## Electronic permittivity and mean nearest-neighbour distance of crystals that contain tin

For 7 crystals that contain tin I computed the electronic permittivity and mean nearest-neighbour distance with PBE. The calculations were carried out in the unnamed code, and the table summarizes the results. The mean atomic mass is given for reference and comes from the chemical formula, not from any calculation.

```
crystal	structure	electronic relative permittivity	mean atomic mass (u)	mean nearest-neighbour distance (Å)
Rb2SnBr6	Fm-3m	3.3	85.5	2.927
Cs2SnCl6	Fm-3m	2.7	66.4	2.775
SnF2	P4_12_12	3.2	52.2	2.120
GeSn3F8	C2	3.1	48.4	2.061
HfSnO4	I4_1/amd	4.9	60.2	1.984
Si4SnC5	R3m	7.7	29.1	1.912
SrSnB2O6	R-3	3.2	32.4	1.573
```

On the whole, the mean nearest-neighbour distance rises with the mean atomic mass: where the mean atomic mass is higher, the mean nearest-neighbour distance is mostly larger too. I find a departure from this tendency in HfSnO4 and SnF2. The mean atomic mass is 60.2 u for HfSnO4 and 52.2 u for SnF2, so it is higher for HfSnO4, yet the mean nearest-neighbour distance of HfSnO4, 1.984 Å, is smaller than the 2.120 Å of SnF2. I find the largest mean nearest-neighbour distance for Rb2SnBr6 (2.927 Å) and the smallest mean nearest-neighbour distance for SrSnB2O6 (1.573 Å).